**Computed density of states near the Fermi level and volume per atom of crystals that contain nickel**

Calculated values (PBE, VASP) of the density of states near the Fermi level and volume per atom are listed for 10 crystals that contain nickel.

| crystal | structure | DOS within 0.2 eV of the Fermi level (states/eV per atom) | volume per atom (Å³) |
|---|---|---|---|
| NiPtSiGe | P2_1 | 0.411 | 14.419 |
| AlNiCuPt | F-43m | 0.502 | 13.160 |
| CoNi3B2 | Fmm2 | 0.726 | 8.748 |
| AlNi6Ge | P4/mmm | 0.828 | 11.405 |
| LuNi4Sn | F-43m | 0.892 | 14.322 |
| MnCoNi2 | Pmmm | 0.920 | 11.242 |
| FeCo3Ni3Pd | P4mm | 1.159 | 11.622 |
| NiRu | CsCl type | 1.194 | 12.392 |
| NiIrRu2Ge2 | P-4m2 | 1.271 | 14.248 |
| Co3Ni3Ru2 | P4mm | 1.547 | 11.700 |

Volume per atom: maximum 14.419 Å³ (NiPtSiGe), minimum 8.748 Å³ (CoNi3B2). Volume per atom and density of states near the Fermi level appear unrelated in these data. Of the crystals, 4 contain cobalt. Their mean volume per atom is 10.828 Å³, against 13.324 Å³ for the others. NiPtSiGe and LuNi4Sn have nearly the same volume per atom (14.419 Å³ and 14.322 Å³) but clearly different densities of states near the Fermi level: 0.411 states/eV per atom and 0.892 states/eV per atom.